## Data memo: density of states near the Fermi level and Fermi velocity of crystals of three elements

Scope: 18 crystals of three elements. Quantities: density of states near the Fermi level and Fermi velocity. Method: r2SCAN, run in VASP. Structures: relaxed in advance with PBEsol, not with the method used for these values. The column for mean atomic mass follows directly from each formula and involves no calculation of the crystal.

```
crystal                mean atomic mass (u)  DOS within 0.2 eV of the Fermi level (states/eV per atom)  mean Fermi velocity (×10⁵ m/s)
PtMoSi (half-Heusler)                106.37                                                        1.2                             2.5
AlRhMo (Pmmm)                         75.28                                                        1.0                             4.0
FeCoNi (P3m1)                         57.82                                                        1.0                             3.0
CoNiPt2 (Pmmm)                       126.95                                                        0.9                             3.6
ScZrGa2 (Pmmm)                        68.91                                                        0.7                             3.7
Co2IrMo (P4/mmm)                     101.51                                                        0.7                             3.3
FeCoPd2 (P2/m)                        81.90                                                        0.7                             4.0
Ni2ReSn (Heusler)                    105.58                                                        0.6                             3.5
LiYAg2 (P4/mmm)                       77.90                                                        0.6                             5.7
In2SbP (P4/mmm)                       95.59                                                        0.6                             7.4
CaLiIn2 (F-43m)                       69.16                                                        0.5                             6.2
TiTaRe2 (Pmmm)                       150.31                                                        0.5                             6.4
NbWMo2 (P2/m)                        117.16                                                        0.4                             8.0
AlGe2Sn (Pmm2)                        72.74                                                        0.4                            10.0
HgPbTe2 (P4/mmm)                     165.75                                                        0.3                             6.0
AlCuAg (P3m1)                         66.13                                                        0.3                             9.8
BSbN2 (P3m1)                          40.15                                                        0.2                             4.6
NaWO2 (R-3m)                          59.71                                                        0.2                             7.4
```

Crystals with a higher density of states near the Fermi level mostly have a lower Fermi velocity. The tendency does not hold for In2SbP and BSbN2. Although In2SbP has the higher density of states near the Fermi level, 0.6 states/eV per atom against 0.2 states/eV per atom, its Fermi velocity of 7.4 ×10⁵ m/s is higher than the 4.6 ×10⁵ m/s of BSbN2.

Mean Fermi velocity: 7.9 ×10⁵ m/s for the 3 crystals that contain aluminium, 5.0 ×10⁵ m/s for the rest. AlGe2Sn has the highest Fermi velocity in the table, 10.0 ×10⁵ m/s, and PtMoSi the lowest, 2.5 ×10⁵ m/s.